# A worked example: mean nearest-neighbour distance, ionisation energy, minimum direct gap and electron affinity in single layers

We calculated the mean nearest-neighbour distance, ionisation energy, minimum direct gap and electron affinity of 6 single layers with PBEsol, running the calculations in the unnamed code. The table gathers the results.

```
crystal	mean nearest-neighbour distance (Å)	ionisation energy (eV)	minimum direct gap (eV)	electron affinity (eV)
Sc2Sb4Te9	2.9267	4.960	0.791	4.2
Bi2Se3	2.7707	5.620	1.180	4.5
In2SbAsTe3Se3	2.7206	5.420	0.714	5.0
Hf3SeS5	2.5378	6.011	1.030	5.1
RhSbS4	2.4066	5.729	0.532	5.5
BN	1.4455	5.892	4.643	1.2
```

Sort the rows by mean nearest-neighbour distance and the ionisation energy mostly drops as you go, so a larger mean nearest-neighbour distance usually means a lower ionisation energy. Not every pair follows this rule. Bi2Se3 has a larger mean nearest-neighbour distance than In2SbAsTe3Se3 (2.7707 Å against 2.7206 Å), yet its ionisation energy is higher: 5.620 eV against 5.420 eV. Group the crystals by whether they contain antimony. The 3 that do have a mean ionisation energy of 5.370 eV, the others one of 5.841 eV. For ionisation energy, the table runs from 4.960 eV for Sc2Sb4Te9 up to 6.011 eV for Hf3SeS5.